This section reports the formation energy, density and volume per atom of 7 crystals of four elements. The values were calculated with SIESTA, using PW91.

| crystal | structure | formation energy (eV/atom) | density (g/cm³) | volume per atom (Å³) |
|---|---|---|---|---|
| TaWSiGe | Pmm2 | −0.0115 | 11.859 | 16.3 |
| Nb3AlPtMo3 | R3 | −0.2476 | 9.902 | 16.5 |
| Cu2ZnSnSe4 | I-4 | −0.3327 | 5.394 | 24.1 |
| Sr2TiOsS6 | I4/m | −1.2966 | 4.800 | 21.0 |
| Ba2ZrSnO6 | P4/mmm | −2.9439 | 6.440 | 15.0 |
| Sr2ZrNbO6 | P4/mmm | −3.1781 | 5.396 | 14.0 |
| Ba2YTi3O8 | P4/mmm | −3.1893 | 5.747 | 13.1 |

In general, the formation energy is higher where the volume per atom is larger. This does not hold for Cu2ZnSnSe4 compared with TaWSiGe. With a larger volume per atom, 24.1 Å³ versus 16.3 Å³, Cu2ZnSnSe4 nonetheless has a lower formation energy, −0.3327 eV/atom versus −0.0115 eV/atom.

The 3 crystals that contain oxygen have a mean formation energy of −3.1038 eV/atom, against −0.4721 eV/atom for the rest. The lowest formation energy was calculated for Ba2YTi3O8, −3.1893 eV/atom, whereas TaWSiGe reaches the highest formation energy in the set, −0.0115 eV/atom.

Some of these crystals exist only on paper, and calculations of this kind do not indicate whether the others can be made.